Calculated with PBEsol in Quantum ESPRESSO 7.5: shear modulus, Debye temperature and lattice parameter c for 7 crystals of space group Pmma. The mean atomic mass is fixed by the formula and is not a result of the runs.

```json
[
  {"crystal": "PtW", "mean atomic mass (u)": 189, "shear modulus (GPa)": 165.5, "elastic Debye temperature (K)": 378, "c (Å)": 4.925},
  {"crystal": "IrW", "mean atomic mass (u)": 188, "shear modulus (GPa)": 205.4, "elastic Debye temperature (K)": 420, "c (Å)": 4.807},
  {"crystal": "PtMo", "mean atomic mass (u)": 146, "shear modulus (GPa)": 158.4, "elastic Debye temperature (K)": 421, "c (Å)": 4.909},
  {"crystal": "IrMo", "mean atomic mass (u)": 144, "shear modulus (GPa)": 194.0, "elastic Debye temperature (K)": 465, "c (Å)": 4.795},
  {"crystal": "VPt", "mean atomic mass (u)": 123, "shear modulus (GPa)": 132.2, "elastic Debye temperature (K)": 413, "c (Å)": 4.742},
  {"crystal": "GeSn", "mean atomic mass (u)": 96, "shear modulus (GPa)": 27.4, "elastic Debye temperature (K)": 241, "c (Å)": 6.142},
  {"crystal": "ScInN2", "mean atomic mass (u)": 47, "shear modulus (GPa)": 58.9, "elastic Debye temperature (K)": 450, "c (Å)": 6.453}
]
```

Of all entries, IrW has the highest shear modulus, 205.4 GPa, and GeSn the lowest shear modulus, 27.4 GPa. Shear modulus tends to be higher where mean atomic mass is higher. One exception: the mean atomic mass of PtW is higher than that of IrW, 189 u against 188 u, yet its shear modulus, 165.5 GPa, is lower than 205.4 GPa.